### Calculated values of electron affinity and minimum direct gap across films that contain arsenic

The table lists the electron affinity and minimum direct gap of 14 films that contain arsenic. We calculate all values with PBE in CP2K 2026.2. A preceding relaxation with LDA provides the crystal structures used here.

| crystal | crystal structure | film | electron affinity (eV) | minimum direct gap (eV) |
|---|---|---|---|---|
| Ga3SbAsP(11-20) | P3m1 | 4.0 Å | 3.55 | 1.697 |
| Hg2AsI(11-20) | R3m | 6.7 Å | 3.76 | 1.633 |
| GaInAsN(11-20) | P3m1 | 3.5 Å | 3.80 | 1.313 |
| Al2Ga3As2P3(11-20) | R3m | 3.9 Å | 3.84 | 2.063 |
| GaInSbAs(11-20) | R3m | 8.5 Å | 3.88 | 0.901 |
| Al2AsP(11-20) | P3m1 | 7.8 Å | 3.98 | 1.794 |
| In2SbAs(110) | – | 9 Å, As at the surface | 3.98 | 0.706 |
| Ga2AsP(11-20) | R3m | 7.8 Å | 4.08 | 1.683 |
| Ga2In2As3P(11-20) | R3m | 10.2 Å | 4.11 | 1.020 |
| InAgAsI(11-20) | R3m | 6.5 Å | 4.25 | 1.020 |
| Al5SbAs3P(11-20) | R3m | 8.1 Å | 4.30 | 1.240 |
| Ga5AsP2N2(11-20) | R3m | 5.4 Å | 4.41 | 0.814 |
| PdAs2(001) | Pa-3 | 6.0 Å | 4.52 | 0.315 |
| Ga3AsP2(11-20) | P3m1 | 5.8 Å | 4.97 | 0.577 |

Of all entries, Ga3AsP2(11-20) shows the largest electron affinity, at 4.97 eV, while Ga3SbAsP(11-20) shows the smallest electron affinity, at 3.55 eV. A larger minimum direct gap mostly goes with a smaller electron affinity in this set. The trend does not hold for Al5SbAs3P(11-20) and In2SbAs(110). Although the minimum direct gap of Al5SbAs3P(11-20) is larger (1.240 eV against 0.706 eV), its electron affinity is larger (4.30 eV against 3.98 eV).